## Computed electron affinity, ionisation energy and band gap of selected films with (010) faces

Each row of the table is one of 6 films with (010) faces. The columns give the electron affinity, ionisation energy and band gap. All entries were obtained with r2SCAN+D4 in VASP. The crystal structures had been relaxed with PBEsol before these calculations.

```
crystal           crystal structure   film  electron affinity (eV)  ionisation energy (eV)  band gap (eV)
Ag2Te(010)                   P2_1/c  6.6 Å                     4.3                     5.0           0.66
BiSb3Te4Se2(010)                 Cm  4.2 Å                     3.5                     5.0           1.54
Zn3Hg2SeS4(010)                Imm2  4.0 Å                     3.6                     5.5           1.84
Al2GaInN4(010)                   Cm  8.1 Å                     3.8                     5.7           1.84
CdBiBrO2(010)                P2_1/m  8.4 Å                     3.2                     6.6           3.32
Sr2CN2Cl2(010)                 C2/m  4.2 Å                     1.6                     5.4           3.79
```

In most pairs of crystals, the one with the larger band gap has the smaller electron affinity. Al2GaInN4(010) and BiSb3Te4Se2(010) go against this tendency. Al2GaInN4(010) has the larger band gap, 1.84 eV against 1.54 eV. Yet its electron affinity is larger, 3.8 eV against 3.5 eV. The band gap ranges from 0.66 eV for Ag2Te(010) to 3.79 eV for Sr2CN2Cl2(010).